## Table of Debye temperature, Poisson's ratio, lattice parameter a and elastic constant C11 for crystals of the Cu3Au type that contain tin

Below are 9 crystals of the Cu3Au type that contain tin with their Debye temperature, Poisson's ratio, lattice parameter a and elastic constant C11. Every value comes from a PET-OMat-S calculation in UPET.

```
crystal  elastic Debye temperature (K)  Poisson's ratio  a (Å)  C11 (GPa)
CaSn3                           164.26           0.3609   4.77       51.7
La3Sn                           183.15           0.2868   5.04       61.5
Mg3Sn                           269.87           0.3108   4.48       64.6
YSn3                            168.37           0.3720   4.72       69.5
CeSn3                           216.17           0.2856   4.72       83.0
LaSn3                           221.65           0.2595   4.82       87.6
Pd3Sn                           296.15           0.3291   4.04      200.1
Ni3Sn                           397.74           0.3009   3.72      234.9
Pt3Sn                           232.82           0.3709   4.06      252.6
```

The highest elastic constant C11 belongs to Pt3Sn (252.6 GPa), the lowest elastic constant C11 to CaSn3 (51.7 GPa). There is a tendency for the elastic constant C11 to be higher in crystals whose Debye temperature is higher. Compare Mg3Sn with CeSn3: a higher Debye temperature for Mg3Sn (269.87 K against 216.17 K) comes with a lower elastic constant C11 (64.6 GPa against 83.0 GPa).